## Carbon-doped crystals compared by change in volume per atom and substitution energy

Below are 10 carbon-doped crystals. For each, the table gives change in volume per atom and substitution energy, calculated with PBE in the unnamed code.

| crystal | crystal structure | defect | change in volume (%) | substitution energy (eV) |
|---|---|---|---|---|
| AlGa2AsP2 | P3m1 | C-doped, cell of 24 atoms | −5.177 | 2.300 |
| Al2Ga2AsPN2 | P2 | C-doped, cell of 32 atoms | −3.309 | 1.511 |
| Ga2AsP | C2 | C-doped, cell of 36 atoms | −2.755 | 2.700 |
| Si4Ge5Pb | I-4m2 | C-doped, cell of 50 atoms | −2.721 | 1.631 |
| Zr2Hf2N3 | R3m | C-doped, −0.8% biaxial strain in the (0001) plane, cell of 28 atoms | 0.185 | 1.499 |
| La2PN | R-3m | C-doped, +1% biaxial strain in the (0001) plane, cell of 28 atoms | 0.510 | 3.067 |
| Ga5InN6 | P3m1 | C-doped, cell of 36 atoms | 0.525 | 3.100 |
| Zr3N4 | Fd-3m | C-doped, cell of 28 atoms | 0.652 | 3.711 |
| Sc4In3N7 | C2/m | C-doped, cell of 28 atoms | 0.809 | 3.378 |
| Ge3N4 | Fd-3m | C-doped, cell of 28 atoms | 0.985 | 2.861 |

At the top of the range is C-doped Zr3N4, with the highest substitution energy: 3.711 eV. At the bottom is C-doped Zr2Hf2N3, with 1.499 eV. There is a tendency here. Crystals with a higher substitution energy mostly show a larger change in volume per atom too. C-doped AlGa2AsP2 goes against this. Its substitution energy is higher than that of C-doped Zr2Hf2N3, 2.300 eV against 1.499 eV. Yet its change in volume per atom is smaller: −5.177 % against 0.185 %. C-doped Ga5InN6 and C-doped Ge3N4 also break the pattern. C-doped Ga5InN6 has the higher substitution energy, 3.100 eV against 2.861 eV. Yet its change in volume per atom is smaller: 0.525 % against 0.985 %. Compare C-doped Al2Ga2AsPN2 with C-doped Zr2Hf2N3. Their substitution energy values, 1.511 eV and 1.499 eV, nearly match. Their change in volume per atom values, −3.309 % and 0.185 %, clearly do not. Each defect is neutral. The energies count atoms as exchanged with the pure elements.